# Calculated volume per atom and net spin moment per atom of crystals of the CsCl type

We calculated the volume per atom and net spin moment per atom of 6 crystals of the CsCl type with TPSS, using VASP. The results are collected in the table. Mind that the mean atomic mass is not calculated here. It is fixed by the chemical formula.

| crystal | volume per atom (Å³) | net moment per atom (μB) | mean atomic mass (u) |
|---|---|---|---|
| BeCo | 8.54 | 0.164 | 33.97 |
| FeCo | 11.18 | 2.270 | 57.39 |
| MnCo | 11.30 | 2.026 | 56.94 |
| CoRu | 12.28 | 0.905 | 80.00 |
| IrRu | 14.61 | 0.851 | 146.64 |
| TiAu | 17.19 | 0.500 | 122.42 |

Sorting the crystals by volume per atom does not bring the net spin moment per atom into any recognisable order. The net spin moment per atom ranges from 0.164 μB for BeCo to 2.270 μB for FeCo.